Computed band gaps in crystals that contain magnesium

The values in this table were calculated, not taken from elsewhere: band gaps for 15 crystals that contain magnesium, from HSE06@PBE runs in GPAW 26.7.0. The geometries came from an earlier relaxation with r2SCAN. The mean atomic mass was derived from the formula rather than from the runs.

| crystal | structure | mean atomic mass (u) | band gap (eV) |
|---|---|---|---|
| Li2MgC2O6 | R-3 | 14.4 | 6.622 |
| Mg3Zn2Cd3Te8 | Pm | 97.6 | 1.896 |
| Mg3Zn2Cd3S8 | Pm | 49.8 | 2.906 |
| MgS | rock salt | 28.2 | 3.864 |
| Mg3Zn5Te8 | Pm | 88.8 | 2.325 |
| MgCN2 | R-3m | 16.1 | 5.090 |
| MgCdHgTe3 | C222 | 120.0 | 1.289 |
| Mg3Te2Se | C222 | 67.8 | 1.930 |
| MgBe2N2 | P-3m1 | 14.1 | 5.444 |
| MgCd5SeS5 | P31m | 68.8 | 2.230 |
| MgCdHgTe3 | Imm2 | 120.0 | 1.321 |
| MgZn3Cd4O8 | Pm | 49.9 | 1.796 |
| Mg3Zn2Cd3Se8 | Pm | 73.3 | 2.122 |
| Mg2Bi2O7 | C2/m | 52.6 | 1.875 |
| Mg2SeS | Fmmm | 39.9 | 3.040 |

The band gap ranged from 1.289 eV for MgCdHgTe3 (C222) up to 6.622 eV for Li2MgC2O6. The band gap and the mean atomic mass tended to move in opposite directions: where the band gap was larger, the mean atomic mass was mostly lower.

This did not hold for Mg3Zn5Te8 compared with MgZn3Cd4O8. With a larger band gap of 2.325 eV against 1.796 eV, Mg3Zn5Te8 still had a higher mean atomic mass, 88.8 u against 49.9 u. Mg3Zn2Cd3Te8 and Mg2Bi2O7 had nearly the same band gap (1.896 eV and 1.875 eV) but clearly different mean atomic mass: 97.6 u against 52.6 u.